**Calculated mean nearest-neighbour distance and transverse speed of sound for crystals that contain indium**

The table lists the mean nearest-neighbour distance and transverse speed of sound of 8 crystals that contain indium, calculated with PBE+D4 in CP2K.

```json
[
  {"crystal": "InN", "structure": "zinc blende", "mean nearest-neighbour distance (Å)": 2.1789, "transverse speed of sound (km/s)": 2.76},
  {"crystal": "In3AsP2", "structure": "Imm2", "mean nearest-neighbour distance (Å)": 2.5725, "transverse speed of sound (km/s)": 2.42},
  {"crystal": "InP", "structure": "wurtzite", "mean nearest-neighbour distance (Å)": 2.5562, "transverse speed of sound (km/s)": 2.56},
  {"crystal": "InP", "structure": "rock salt", "mean nearest-neighbour distance (Å)": 2.7408, "transverse speed of sound (km/s)": 2.66},
  {"crystal": "BaInIO2", "structure": "Cmcm", "mean nearest-neighbour distance (Å)": 2.4873, "transverse speed of sound (km/s)": 1.74},
  {"crystal": "In3SbAsP", "structure": "Cm", "mean nearest-neighbour distance (Å)": 2.6240, "transverse speed of sound (km/s)": 2.15},
  {"crystal": "InP", "structure": "zinc blende", "mean nearest-neighbour distance (Å)": 2.5577, "transverse speed of sound (km/s)": 2.57},
  {"crystal": "In2PN", "structure": "Pmc2_1", "mean nearest-neighbour distance (Å)": 2.2859, "transverse speed of sound (km/s)": 2.54}
]
```

InP (rock salt) had the largest mean nearest-neighbour distance in the table (2.7408 Å), and InN had the smallest mean nearest-neighbour distance (2.1789 Å). No clear relation between transverse speed of sound and mean nearest-neighbour distance was seen in this table.